# A look at band gaps in crystals that contain iodine

For 18 crystals that contain iodine, we calculated the band gaps with LDA, using GPAW 26.7.0, and gathered the results in the table. The crystal structures were relaxed beforehand with r2SCAN, a different method from the one used for these values. The mean atomic mass is simply worked out from the formula, not calculated like the other properties.

```
crystal                    band gap (eV)  mean atomic mass (u)
ScP2S4I (P4/mmm)                    0.00                 45.26
YTi2S4I (P4/mmm)                    0.00                 54.97
Ca2PI (R-3m)                        1.55                 59.51
MgNiPI (Pmm2)                       0.00                 60.22
MgCoPI (Pmm2)                       0.00                 60.28
Na2IBr (P4/mmm)                     3.48                 63.20
Cu4I3Cl (P-43m)                     0.77                 83.79
Pb3IF5 (Cmc2_1)                     2.92                 93.72
NaGeI3 (cubic perovskite)           0.34                 95.26
K3MoI6 (Fm-3m)                      0.94                 97.46
Ag2IBr (P4/mmm)                     0.29                105.64
K2SnI6 (Fm-3m)                      0.00                106.48
K2SnI6 (P4/mnc)                     0.56                106.48
KSn2I5 (I4/mcm)                     1.37                113.88
CsSnI3 (cubic perovskite)           0.31                126.46
Hg2IF (I4mm)                        1.89                136.77
Hg2ICl (I4mm)                       1.83                140.88
AuTe2I (Pmma)                       0.00                144.77
```

In this table, band gap and mean atomic mass show no clear connection.

As a rule, the band gaps from LDA are smaller than measured values.